Below are calculated minimum direct gaps for 11 crystals of three elements. Method: B3LYP, program: PySCF 2.15.1. The geometries used here were relaxed with r2SCAN first. The mean atomic mass is simply taken from each formula and isn't part of the calculated results.

| crystal | mean atomic mass (u) | minimum direct gap (eV) |
|---|---|---|
| InTlS2 (P6_3/mmc) | 95.8 | 2.33 |
| BaGeF6 (R-3m) | 40.5 | 8.52 |
| Ge3SnTe4 (Pmmm) | 105.9 | 0.42 |
| B2AsN (P-4m2) | 27.6 | 1.58 |
| AlTlS2 (P6_3/mmc) | 73.9 | 2.53 |
| AlIn3Sb4 (Amm2) | 107.3 | 0.95 |
| ScTlS2 (P6_3/mmc) | 78.4 | 3.05 |
| KClO3 (R3m) | 24.5 | 7.06 |
| CsClO3 (R3m) | 43.3 | 7.35 |
| KSnI3 (cubic perovskite) | 107.7 | 1.46 |
| RbClO3 (R3m) | 33.8 | 7.21 |

Mean atomic mass and minimum direct gap tend to move in opposite directions here. The crystals with a higher mean atomic mass mostly show a smaller minimum direct gap. This does not hold for BaGeF6 and KClO3, though: the mean atomic mass of BaGeF6 is higher (40.5 u compared with 24.5 u), yet its minimum direct gap is larger than that of KClO3 (8.52 eV compared with 7.06 eV).